### Effective electron mass and band gap for a set of crystals of three elements

We calculated the effective electron mass and band gap for 12 crystals of three elements and collected the results in the table below. The method was PBE, and the program was SIESTA. We did not relax the structures in this step. They had already been relaxed with PBEsol. Note for beginners: the mean atomic mass was obtained from the chemical formula alone, not from the calculations.

```
crystal           electron mass (mₑ)  band gap (eV)  mean atomic mass (u)
ZnHgS2 (P2)                     0.13           0.57                    83
Cd5Te4Se (R3m)                  0.07           0.59                   115
Lu3InN4 (I4/mmm)                0.21           0.60                    87
Zn3Ga2O6 (R3m)                  0.20           1.18                    39
Li3AgSe2 (Cmme)                 0.36           1.20                    48
Na2PtH4 (I4/mmm)                0.51           2.14                    35
SiGe5N8 (I-4)                   0.27           2.33                    36
Hf3SnO8 (Pmm2)                  0.45           2.77                    65
CsYO2 (P6_3/mmc)                0.46           2.87                    63
ScTaO4 (P2_1)                   2.00           3.12                    48
Hf2GeO6 (C222)                  0.64           4.36                    58
SrCO3 (Pnma)                    1.05           4.45                    30
```

The effective electron mass and the band gap tended to move together. Crystals whose effective electron mass was larger mostly had a band gap that was larger. The trend did not hold for every pair. Na2PtH4 had the larger effective electron mass (0.51 mₑ against 0.45 mₑ), yet its band gap (2.14 eV) was smaller than that of Hf3SnO8 (2.77 eV). Looking down the effective electron mass column, we found the largest value for ScTaO4 (2.00 mₑ) and the smallest for Cd5Te4Se (0.07 mₑ).